Calculations with PBEsol in VASP 6.6.1 yield the defect formation energy and maximum shift of a host atom of the 11 point defects in crystals that contain arsenic in the table.

| crystal | crystal structure | defect | defect formation energy (eV) | max. shift of a host atom (Å) |
|---|---|---|---|---|
| K2Be2AsP | P-6m2 | Be-on-As antisite, cell of 24 atoms | 4.7 | 0.02 |
| Al2AsP | R3m | Al vacancy (next to 3 As and 1 P), cell of 27 atoms | 4.2 | 0.32 |
| Al3SbAs2 | Imm2 | Sb vacancy, cell of 29 atoms | 3.0 | 0.67 |
| Mg2AsH | P4/mmm | As vacancy, cell of 31 atoms | 2.9 | 0.10 |
| AlGaSbAs | P3m1 | Ga vacancy, cell of 35 atoms | 2.6 | 0.52 |
| Ga2AsP | F-43m | P-on-Ga antisite (next to 2 As and 2 P), cell of 32 atoms | 2.4 | 0.07 |
| In3AsP2 | I-4m2 | As vacancy, cell of 29 atoms | 2.3 | 0.44 |
| GaInAs2 | P-4m2 | Ga interstitial, cell of 33 atoms | 2.1 | 0.10 |
| AlIn4AsP4 | R3m | As interstitial, cell of 31 atoms | 2.1 | 1.11 |
| SrPd2AsP | I4mm | P vacancy, cell of 24 atoms | 1.9 | 0.44 |
| In6As5P | Cm | P-on-As antisite (site 1 of 5), cell of 24 atoms | 0.0 | 0.08 |

No clear relation between maximum shift of a host atom and defect formation energy emerges from the table. The maximum shift of a host atom of the As interstitial in AlIn4AsP4, 1.11 Å, is the largest in the table, and that of the Be-on-As antisite in K2Be2AsP, 0.02 Å, is the smallest. The defects carry no charge, and their energies assume exchange of atoms with the pure elements.